**Defect formation energy, density of states near the Fermi level, outward shift of the neighbours and maximum shift of a host atom of point defects in crystals that contain lead: calculated values**

I calculated the defect formation energy, density of states near the Fermi level, outward shift of the neighbours and maximum shift of a host atom of 7 point defects in crystals that contain lead with PBE, using CP2K, and the values are collected below.

| crystal | crystal structure | defect | defect formation energy (eV) | DOS within 0.4 eV of the Fermi level (states/eV per atom) | mean outward shift of neighbours (Å) | max. shift of a host atom (Å) |
|---|---|---|---|---|---|---|
| Pd2PbAs2 | P4/nmm | Pb vacancy, cell of 29 atoms | 0.86 | 0.5 | -0.019 | 0.1 |
| LaAl2Pb2 | P-3m1 | Al-on-Pb antisite, cell of 30 atoms | 0.12 | 0.4 | -0.294 | 0.6 |
| Li3Pb | Fm-3m | Li-on-Pb antisite, cell of 32 atoms | 1.51 | 0.3 | 0.088 | 0.1 |
| Si4Ge6SnPb | Pm | Ge vacancy (site 6 of 6), cell of 23 atoms | 2.06 | 0.2 | -0.286 | 0.6 |
| Ge11Pb | P3m1 | Ge vacancy (site 5 of 11), cell of 47 atoms | 1.96 | 0.2 | -0.223 | 0.5 |
| YPbPSe | P4/mmm | P-on-Se antisite, cell of 32 atoms | 1.10 | 0.1 | -0.108 | 0.1 |
| SiGe2Pb | P3m1 | Pb-on-Ge antisite (next to 3 Ge and 1 Si), cell of 36 atoms | 0.49 | 0.1 | 0.178 | 0.2 |

The Pb-on-Ge antisite in SiGe2Pb has the largest outward shift of the neighbours in the table (0.178 Å), and the Al-on-Pb antisite in LaAl2Pb2 has the smallest outward shift of the neighbours (-0.294 Å). Crystals with a larger outward shift of the neighbours mostly have a smaller maximum shift of a host atom. Compared with the Pb vacancy in Pd2PbAs2, the Pb-on-Ge antisite in SiGe2Pb has a larger outward shift of the neighbours (0.178 Å against -0.019 Å) and still a maximum shift of a host atom that is larger (0.2 Å against 0.1 Å). The defects are neutral, and their energies refer to atoms exchanged with the pure elements.